## Table of elastic constant C12, formation energy and elastic constant C44 for crystals that contain zinc

Calculated values of elastic constant C12, formation energy and elastic constant C44 are given for 8 crystals that contain zinc. All calculations were carried out in UPET 0.3.1 at the PET-MAD-S 1.6 level.

```
crystal,C12 (GPa),formation energy (eV/atom),C44 (GPa)
Zn6Bi3As (R-3m),44,0.157,7
ZnSiBi2 (P3m1),38,0.224,17
ZnHgS2 (P6_3mc),49,-0.587,18
ZnSnSbAs (R3m),29,-0.153,20
Zn5HgTe3S3 (P3m1),40,-0.610,21
BaHfZn2 (P4/mmm),49,-0.083,28
Zn3Te2S (I4/mmm),30,-0.367,29
Li2ZnSiS4 (I-4),31,-1.207,34
```

Crystals with a higher formation energy tend to have a lower elastic constant C44. One deviation is found for BaHfZn2 and ZnHgS2. The formation energy is -0.083 eV/atom for BaHfZn2 and -0.587 eV/atom for ZnHgS2, while the elastic constant C44 is 28 GPa and 18 GPa, so the elastic constant C44 of BaHfZn2 is higher despite its higher formation energy.